Results for crystals of space group Pnma: transverse speed of sound, Young's modulus and minimum direct gap

Listed in the table are the transverse speed of sound, Young's modulus and minimum direct gap of 13 crystals of space group Pnma, computed with PBEsol using the VASP 6.6.1 code.

```
crystal,transverse speed of sound (km/s),Young's modulus (GPa),minimum direct gap (eV)
TlAgSe,1.23,38.9,0.562
SnS,2.15,60.9,0.793
LaLuSe3,2.00,71.8,1.678
BaH2,1.95,42.8,3.158
PbBr2,1.04,20.0,3.184
LiZnF3,2.84,89.1,3.951
Li2S,3.73,63.5,3.956
YGaO3,3.72,225.9,3.979
BaBr2,1.45,28.2,4.103
LiScO2,3.88,118.3,4.276
CsBaBr3,1.21,16.4,4.364
LiClO3,2.02,26.0,4.835
CaF2,3.04,86.1,7.668
```

Of all the crystals in the table, LiScO2 has the highest transverse speed of sound, at 3.88 km/s, and PbBr2 the lowest transverse speed of sound, at 1.04 km/s. As a rule, though not without exceptions, the crystals whose Young's modulus is higher also have a higher transverse speed of sound. One exception is worth pointing out: LiZnF3 has a higher Young's modulus than Li2S (89.1 GPa against 63.5 GPa), but its transverse speed of sound is lower, 2.84 km/s compared with 3.73 km/s. Comparing TlAgSe with LiClO3 gives another counterexample. The Young's modulus of TlAgSe, at 38.9 GPa, is higher than the 26.0 GPa of LiClO3, whereas its transverse speed of sound, at 1.23 km/s, is lower than the 2.02 km/s found for LiClO3. Taking the mean transverse speed of sound of the 3 crystals that contain bromine gives 1.23 km/s, and the same mean for all the others gives 2.66 km/s.